For 9 crystals that contain zinc, the following table gives the band gaps as calculated with vdW-DF-C09 in SIESTA 5.4.2. The calculations start from crystal structures relaxed with PBE. Unlike the other values, the mean atomic mass follows from the formula and requires no calculation.

```
crystal,structure,band gap (eV),mean atomic mass (u)
ZnSiO3,Ibam,3.41,28.29
Mg3ZnO4,C2/m,3.09,25.29
MgZn2O3,P3m1,1.30,33.84
ZnCr2O4,spinel,0.94,33.34
ZnCr2Se4,spinel,0.22,69.32
MnZnPb2O4,P4/mmm,0.00,74.84
ZnCr2S4,spinel,0.00,42.52
ZnCdSe2,R-3m,0.00,83.93
ZnCdTe2,R-3m,0.00,108.25
```

The series ZnCr2O4 0.94 eV, ZnCr2S4 0.00 eV, ZnCr2Se4 0.22 eV replaces one element by the next one down its group, but the band gap does not change in one direction throughout. Crystals with a larger band gap tend to have a lower mean atomic mass, though the relation is not strict.

The tendency does not hold for ZnSiO3 and Mg3ZnO4. With 3.41 eV against 3.09 eV, ZnSiO3 has the larger band gap, yet its mean atomic mass is higher: 28.29 u against 25.29 u. Averaged over the 5 crystals that contain oxygen, the band gap is 1.75 eV, compared with 0.06 eV for the rest.